Maximum shift of a host atom, defect formation energy and outward shift of the neighbours of point defects in crystals that contain lead

Calculations with PBEsol, run in VASP, provide the maximum shift of a host atom, defect formation energy and outward shift of the neighbours of the 14 point defects in crystals that contain lead in the table below.

| crystal | crystal structure | defect | max. shift of a host atom (Å) | defect formation energy (eV) | mean outward shift of neighbours (Å) |
|---|---|---|---|---|---|
| CaPbF4 | R-3m | Ca vacancy, −1% biaxial strain in the (0001) plane, cell of 23 atoms | 0.48 | 9.991 | 0.418 |
| Pb4SeS3 | R-3m | Se vacancy, cell of 31 atoms | 0.14 | 2.184 | −0.085 |
| Ti3PbO8 | Cmmm | O vacancy (next to 1 Pb and 2 Ti), cell of 23 atoms | 0.87 | 1.575 | −0.044 |
| Pd3Pb2S2 | R-3m | Pd vacancy, cell of 27 atoms | 0.35 | 0.594 | −0.174 |
| MgPb3S4 | R-3m | Pb vacancy (site 1 of 2), cell of 31 atoms | 0.09 | 2.251 | 0.069 |
| SiPbO3 | cubic perovskite | Si-on-Pb antisite, cell of 40 atoms | 0.05 | 1.462 | −0.048 |
| HgPb3Te3Se | Amm2 | Pb-on-Se antisite, cell of 32 atoms | 0.24 | 1.516 | 0.026 |
| Pb4TeSe3 | R-3m | Se vacancy (site 1 of 2), cell of 31 atoms | 0.14 | 2.237 | −0.071 |
| SnPb2S3 | P-3m1 | Sn vacancy, cell of 23 atoms | 0.07 | 1.683 | 0.054 |
| SnPb4Te3Se2 | R3m | Te vacancy (site 3 of 3), cell of 29 atoms | 0.43 | 2.044 | −0.155 |
| PbSnS2 | Amm2 | Pb-on-S antisite (5-fold site), cell of 24 atoms | 0.17 | 2.607 | 0.102 |
| Cd2PbTe2Se | Cm | Te vacancy (site 4 of 4), cell of 35 atoms | 0.95 | 1.932 | −0.680 |
| PbHBrO | Pnma | Pb vacancy, cell of 31 atoms | 0.87 | 4.393 | 0.267 |
| Al2SnPbO6 | R3 | Sn vacancy, cell of 39 atoms | 0.36 | 4.928 | 0.221 |

Of all entries, the Ca vacancy in CaPbF4 has the largest outward shift of the neighbours, at 0.418 Å, and the Te vacancy in Cd2PbTe2Se the smallest outward shift of the neighbours, at −0.680 Å. The outward shift of the neighbours and the defect formation energy tend to rise together: a larger outward shift of the neighbours usually comes with a higher defect formation energy. The Si-on-Pb antisite in SiPbO3 runs against this tendency: its outward shift of the neighbours is larger than that of the Te vacancy in Cd2PbTe2Se (−0.048 Å against −0.680 Å), yet its defect formation energy is lower (1.462 eV against 1.932 eV). The 4 crystals that contain tellurium have a mean outward shift of the neighbours of −0.220 Å, the others a mean of 0.078 Å. The defects are neutral, and their energies refer to atoms exchanged with the pure elements.